## Results for crystals of space group P3m1: volume per atom, maximum zone-centre phonon frequency without LO shift, band gap and density

We computed volume per atom, maximum zone-centre phonon frequency without LO shift, band gap and density with PW91 in SIESTA for 9 crystals of space group P3m1, and the table gives the results.

| crystal | volume per atom (Å³) | max. phonon at Γ, no LO shift (cm⁻¹) | band gap (eV) | density (g/cm³) |
|---|---|---|---|---|
| Mg3TeSeS | 28.429 | 345.36 | 1.485 | 3.03 |
| Si2Ge | 21.885 | 476.47 | 0.644 | 3.26 |
| Si2SnC3 | 12.592 | 851.44 | 0.723 | 4.64 |
| MgSnN2 | 14.840 | 628.01 | 0.000 | 4.78 |
| Zn2TeSe | 26.277 | 210.87 | 0.680 | 5.33 |
| B2SbAs | 16.532 | 649.04 | 0.744 | 5.48 |
| LaYO3 | 15.287 | 488.84 | 3.984 | 5.99 |
| CdHgTeS | 31.403 | 248.77 | 0.000 | 6.25 |
| Hg2SeS | 27.905 | 259.86 | 0.000 | 7.62 |

If you compare crystals two at a time, the one with the larger volume per atom mostly has the lower maximum zone-centre phonon frequency without LO shift. Look at Mg3TeSeS and Zn2TeSe to see that the rule is not strict: Mg3TeSeS has a larger volume per atom (28.429 Å³ against 26.277 Å³), but a higher maximum zone-centre phonon frequency without LO shift (345.36 cm⁻¹ against 210.87 cm⁻¹).